**Calculated density and volume per atom for crystals that contain hafnium**

For 14 crystals that contain hafnium, PBE calculations in VASP 6.6.1 yield the density and volume per atom shown in the table.

| crystal | structure | density (g/cm³) | volume per atom (Å³) |
|---|---|---|---|
| Hf4C3 | I-43m | 13.37 | 13.3 |
| Sc2Hf | I4/mmm | 6.31 | 23.6 |
| Hf5PbO2 | Cmmm | 9.24 | 25.4 |
| Hf6F | P-31m | 12.86 | 20.1 |
| HfHgF | P-6m2 | 10.85 | 20.3 |
| Hf2NO | R-3m | 13.64 | 11.8 |
| Ce2HfO6 | P-3m1 | 8.08 | 12.7 |
| Hf2AlN3 | P-3m1 | 11.00 | 10.7 |
| CsHf | CsCl type | 7.14 | 36.2 |
| HfO7 | Fm-3m | 7.02 | 8.6 |
| Hf3H2 | P-3m1 | 12.91 | 13.8 |
| LuHf4O | P-6m2 | 11.21 | 22.3 |
| HfH3F | I4mm | 6.04 | 11.0 |
| HfNb2CN2 | Cmmm | 8.83 | 12.7 |

We see no clear trend linking the volume per atom to the density in these data. The density follows from two numbers: the mean atomic mass and the volume per atom. Dividing the first, in u, by the second, in Å³, and multiplying by 1.6605 yields g/cm³. The volume per atom ranges from 8.6 Å³ for HfO7 up to 36.2 Å³ for CsHf. The 3 crystals that contain nitrogen have a mean volume per atom of 11.7 Å³, the others 18.8 Å³. The densities here are likely slightly low, because PBE usually gives volumes slightly larger than measured ones.